Table of outward shift of the neighbours, density of states near the Fermi level and maximum shift of a host atom for point defects in crystals that contain tantalum

Each of the 14 point defects in crystals that contain tantalum in the table was calculated with PBE in VASP, and the columns give the resulting outward shift of the neighbours, density of states near the Fermi level and maximum shift of a host atom.

```
crystal        crystal structure                                             defect  mean outward shift of neighbours (Å)  DOS within 0.4 eV of the Fermi level (states/eV per atom)  max. shift of a host atom (Å)
TiTaNb2C4                   P2/m                Nb-on-Ta antisite, cell of 32 atoms                                 0.009                                                      0.341                           0.01
Ta3NbC4                    P-6m2                Ta-on-Nb antisite, cell of 32 atoms                                -0.011                                                      0.394                           0.01
HfTaAlC                    P-3m1                Al-on-Ta antisite, cell of 32 atoms                                -0.026                                                      0.339                           0.04
TaAl                      P4/mmm                       Ta vacancy, cell of 31 atoms                                -0.029                                                      0.487                           0.04
TaAl10W                     P312  Ta-on-Al antisite (site 2 of 5), cell of 36 atoms                                 0.022                                                      0.262                           0.05
ZrTaB2                      R-3m                Zr-on-Ta antisite, cell of 28 atoms                                 0.060                                                      0.370                           0.06
TiTaNbC3                    P2/m                       Ti vacancy, cell of 23 atoms                                 0.063                                                      0.277                           0.08
TaW3Si8                     C2/m         Si vacancy (site 2 of 4), cell of 35 atoms                                 0.001                                                      0.304                           0.09
TaNbN2                        Pm         N vacancy (next to 5 Ta), cell of 23 atoms                                -0.009                                                      0.244                           0.09
Ti2Ta2NbC5                  C2/m                       Ti vacancy, cell of 29 atoms                                 0.064                                                      0.264                           0.10
TaMo7N8                     P3m1          N vacancy (site 4 of 4), cell of 31 atoms                                 0.035                                                      0.454                           0.11
Hf2TaC3                   I4/mmm                       Hf vacancy, cell of 29 atoms                                 0.071                                                      0.247                           0.12
Hf6Ta2TeSe14S                  –  Hf vacancy (site 4 of 4), sheet, cell of 23 atoms                                 0.070                                                      0.289                           0.19
Ba3Ti2TaO9                P4/mmm         Ba vacancy (site 1 of 2), cell of 29 atoms                                 0.037                                                      0.000                           0.19
```

Most crystals with a larger outward shift of the neighbours also show a larger maximum shift of a host atom, although the pattern is not strict. The tendency does not hold for the Ta-on-Al antisite in TaAl10W and the N vacancy in TaNbN2. With 0.022 Å against -0.009 Å, the Ta-on-Al antisite in TaAl10W leads in outward shift of the neighbours, while its maximum shift of a host atom of 0.05 Å is smaller than the 0.09 Å of the N vacancy in TaNbN2. The outward shift of the neighbours ranges from -0.029 Å for the Ta vacancy in TaAl to 0.071 Å for the Hf vacancy in Hf2TaC3.